Below are 9 crystals that contain gallium. Their net spin moment per atom, degree of spin polarisation near the Fermi level and density of states near the Fermi level come from WC calculations run in FLEUR. Structural relaxation was done first, with PBE, and the calculations here were run on the resulting structures. The mean atomic mass is not a calculated result. It follows directly from the formula.

| crystal | structure | net moment per atom (μB) | degree of spin polarisation (%) | mean atomic mass (u) | DOS within 0.2 eV of the Fermi level (states/eV per atom) |
|---|---|---|---|---|---|
| GaCoW2 | Heusler | 0.3 | 48 | 124.1 | 0.93 |
| SmGa3Pt | I-4m2 | 1.2 | 82 | 110.9 | 2.60 |
| GaTlCo4Re2 | R-3m | 0.4 | 4 | 110.3 | 1.02 |
| Mn2GaTlCo4 | R-3m | 1.1 | 41 | 77.5 | 0.76 |
| MnGa | P4/mmm | 1.2 | 27 | 62.3 | 0.48 |
| MnGaNi2 | Heusler | 1.0 | 33 | 60.5 | 0.70 |
| GaFe2Co | Heusler | 1.5 | 58 | 60.1 | 1.14 |
| ZnGaFe6 | P2/m | 1.7 | 9 | 58.8 | 0.70 |
| Cr2GaCo | Heusler | 1.4 | 51 | 58.2 | 1.16 |

Sorting by density of states near the Fermi level roughly sorts by degree of spin polarisation near the Fermi level as well, in the same direction. Compare GaTlCo4Re2 and MnGaNi2: the density of states near the Fermi level is 1.02 states/eV per atom for GaTlCo4Re2 and 0.70 states/eV per atom for MnGaNi2, while the degree of spin polarisation near the Fermi level is 4 % and 33 %. So here the higher density of states near the Fermi level goes with the lower degree of spin polarisation near the Fermi level. Of the crystals in the table, SmGa3Pt has the highest degree of spin polarisation near the Fermi level, 82 %, and GaTlCo4Re2 the lowest, 4 %.